The shear modulus, volume per atom, elastic constant C33 and elastic constant C44 given here for 6 crystals that contain zinc are results of LDA calculations run in CP2K.

\begin{tabular}{lrrrr}
\hline
crystal & shear modulus (GPa) & volume per atom (Å³) & C33 (GPa) & C44 (GPa) \\
\hline
ZnCd2S3 (P3m1) & 22 & 22.40 & 123 & 18.8 \\
Zn2TeSe (I-42d) & 29 & 24.45 & 87 & 39.1 \\
MgZnSe2 (P3m1) & 21 & 23.79 & 104 & 16.0 \\
ZnPbTe2 (P6\_3mc) & 11 & 32.68 & 34 & 5.3 \\
ZnCdSe2 (P3m1) & 22 & 24.57 & 115 & 18.3 \\
Zn5HgS6 (P3m1) & 32 & 19.60 & 159 & 26.8 \\
\hline
\end{tabular}

The largest volume per atom in the table belongs to ZnPbTe2, at 32.68 Å³, and the smallest to Zn5HgS6, at 19.60 Å³. The elastic constant C33 tends to fall as the volume per atom rises across the table. The tendency does not hold for ZnCdSe2 and Zn2TeSe. Although ZnCdSe2 has a larger volume per atom, 24.57 Å³ against 24.45 Å³, its elastic constant C33 of 115 GPa is higher than the 87 GPa of Zn2TeSe.